The table lists ionisation energy, electron affinity and minimum direct gap for 7 films that contain niobium. All values were calculated with HSE06@PBE in GPAW. Geometries were taken from r2SCAN relaxations done before these calculations.

| crystal | crystal structure | film | ionisation energy (eV) | electron affinity (eV) | minimum direct gap (eV) |
|---|---|---|---|---|---|
| NbRuSb(110) | half-Heusler | 8.7 Å | 4.426 | 3.92 | 0.61 |
| NbN(110) | I4_1md | 17.5 Å | 3.008 | 2.24 | 0.82 |
| Ba2YNbO6(110) | Fm-3m | 5.9 Å | 6.157 | 2.47 | 3.73 |
| Nb2O5(010) | Pmmn | 12.9 Å | 7.015 | 3.70 | 4.34 |
| LiNbO3(11-20) | R3c | 5.1 Å | 7.470 | 1.96 | 5.52 |
| YNbO4(010) | C2/c | 10.9 Å | 8.317 | 2.79 | 5.59 |
| NbAlO4(001) | C2/m | 6.2 Å | 8.089 | 2.37 | 5.75 |

As a rule, where the ionisation energy is higher, the minimum direct gap is larger too. Against the trend, NbRuSb(110) has a higher ionisation energy than NbN(110), 4.426 eV against 3.008 eV, and a minimum direct gap that is smaller, 0.61 eV against 0.82 eV.